Computed Debye temperature, Poisson's ratio and mean nearest-neighbour distance of crystals that contain rhodium

We report Debye temperature, Poisson's ratio and mean nearest-neighbour distance of 6 crystals that contain rhodium, all computed with PBEsol using SIESTA.

```
crystal           elastic Debye temperature (K)  Poisson's ratio  mean nearest-neighbour distance (Å)
CuAg2Rh (Cmmm)                           311.98             0.35                               2.7168
Cu2AgRh (P2/m)                           341.49             0.35                               2.6387
RhSi (P2_13)                             481.63             0.32                               2.4821
CuRh3 (Pmmm)                             454.74             0.30                               2.6242
YRh3B (Pm-3m)                            431.40             0.29                               2.2522
TaCo2Rh (P4/mmm)                         484.95             0.27                               2.6003
```

The mean nearest-neighbour distance ranges from 2.2522 Å for YRh3B to 2.7168 Å for CuAg2Rh. Crystals with a higher Poisson's ratio mostly have a larger mean nearest-neighbour distance as well. The trend does not hold for RhSi and CuRh3: with a higher Poisson's ratio (0.32 against 0.30), RhSi has a smaller mean nearest-neighbour distance (2.4821 Å against 2.6242 Å).